### Change in volume per atom and distance to the site's neighbours of point defects in crystals that contain germanium

In the table, 9 point defects in crystals that contain germanium are given with their change in volume per atom and distance to the site's neighbours, which were obtained from LDA calculations in VASP 6.6.1.

| crystal | crystal structure | defect | change in volume (%) | mean distance to neighbours (Å) |
|---|---|---|---|---|
| GeSn3O8 | Immm | Bi-doped, cell of 24 atoms | 3.290 | 2.153 |
| ZnGeN2 | R3m | O-doped, cell of 28 atoms | 1.731 | 2.064 |
| WSiGe | I4mm | 20% Ta | 1.340 | 2.671 |
| GeO2 | P3_221 | 16.7% Al | 0.900 | 1.745 |
| Ge | P6_3/mmc | 3.12% Al, +2.4% biaxial strain in the (0001) plane | 0.269 | 2.491 |
| Ge2SnTe2Se | P3m1 | In-doped, cell of 24 atoms | 0.248 | 3.033 |
| Si5Ge4Sn3 | P3m1 | As-doped, cell of 36 atoms | 0.202 | 2.486 |
| GeC7 | P-43m | Si-doped, cell of 64 atoms | -0.453 | 1.753 |
| Mg2Ge | antifluorite | Al-doped, cell of 48 atoms | -0.683 | 2.630 |

For In-doped Ge2SnTe2Se, a distance to the site's neighbours of 3.033 Å is calculated, which is the largest in the table. The smallest distance to the site's neighbours is that of GeO2 with 16.7% Al, 1.745 Å. The distance to the site's neighbours cannot be told from the change in volume per atom here, since no clear relation between the two is found.